Formation energy and band gap of crystals that contain sulfur, a worked exercise

The formation energy and band gap of 14 crystals that contain sulfur appear in the table that follows. They come from calculations with PBEsol, carried out in GPAW 26.7.0. The mean atomic mass listed here is fixed by the formula and is not part of the computed data. Band gaps calculated with PBEsol are usually smaller than measured ones.

<table>
<tr><th>crystal</th><th>structure</th><th>mean atomic mass (u)</th><th>formation energy (eV/atom)</th><th>band gap (eV)</th></tr>
<tr><td>LiScS2</td><td>R-3m</td><td>29</td><td>-1.8462</td><td>1.341</td></tr>
<tr><td>Mg2ZnHgS4</td><td>P4mm</td><td>55</td><td>-0.8679</td><td>0.000</td></tr>
<tr><td>BaTiS3</td><td>P4mm</td><td>56</td><td>-1.7087</td><td>0.000</td></tr>
<tr><td>Ge4SeS3</td><td>Pmmm</td><td>58</td><td>-0.2802</td><td>0.000</td></tr>
<tr><td>SnS2</td><td>rutile</td><td>61</td><td>-0.2738</td><td>0.000</td></tr>
<tr><td>Cd4SO3</td><td>P-43m</td><td>66</td><td>-0.8686</td><td>0.000</td></tr>
<tr><td>PdSeS</td><td>P2_12_12_1</td><td>72</td><td>-0.2940</td><td>0.000</td></tr>
<tr><td>Ta5NbFe2S12</td><td>P321</td><td>75</td><td>-1.1392</td><td>0.000</td></tr>
<tr><td>Ga2TeS</td><td>Pmn2_1</td><td>75</td><td>-0.3717</td><td>0.944</td></tr>
<tr><td>Nb5Te2S2</td><td>C2/m</td><td>87</td><td>-0.7512</td><td>0.000</td></tr>
<tr><td>Sn2SeS</td><td>P2_1/c</td><td>87</td><td>-0.4705</td><td>0.535</td></tr>
<tr><td>ZnCu2SnTe3S</td><td>P1</td><td>91</td><td>-0.2424</td><td>0.000</td></tr>
<tr><td>GaSbTe2S</td><td>Imm2</td><td>96</td><td>-0.0936</td><td>0.000</td></tr>
<tr><td>Ag8S</td><td>F-43m</td><td>99</td><td>0.3072</td><td>0.000</td></tr>
</table>

At one end of the range of formation energies stands Ag8S, with 0.3072 eV/atom. At the other end is LiScS2, with -1.8462 eV/atom. Crystals with a higher mean atomic mass tend, on the whole, to have a higher formation energy as well. Compare Nb5Te2S2 with SnS2. The mean atomic mass of Nb5Te2S2 is higher (87 u against 61 u), while its formation energy is lower (-0.7512 eV/atom against -0.2738 eV/atom).